For each of 10 crystals that contain strontium, the table shows the density and effective electron mass. These are calculated values (MS2, VASP).

```
crystal             density (g/cm³)  electron mass (mₑ)
SrTe (rock salt)              4.760                0.36
SrAs2O6 (P-31m)               4.869                0.44
Sr2TiPbO6 (Amm2)              6.267                0.42
BaSrHf2O6 (P4/mmm)            8.002                0.47
Sr2HfTiO6 (C2/m)              6.471                0.74
SrSb2O6 (P-31m)               5.390                0.40
SrCaHf2O6 (P4/mmm)            7.078                0.48
SrCaZr2O6 (I-42m)             4.989                0.90
Sr2CrN3 (P-1)                 4.783                1.15
SrCaSn2O6 (P4/mmm)            5.781                0.22
```

Sr2CrN3 has the largest effective electron mass in the table, at 1.15 mₑ. SrCaSn2O6 has the smallest effective electron mass, at 0.22 mₑ. There is no obvious link between the density and the effective electron mass here. The density of SrTe (4.760 g/cm³) is close to that of Sr2CrN3 (4.783 g/cm³). Their effective electron mass, however, differs clearly, at 0.36 mₑ against 1.15 mₑ.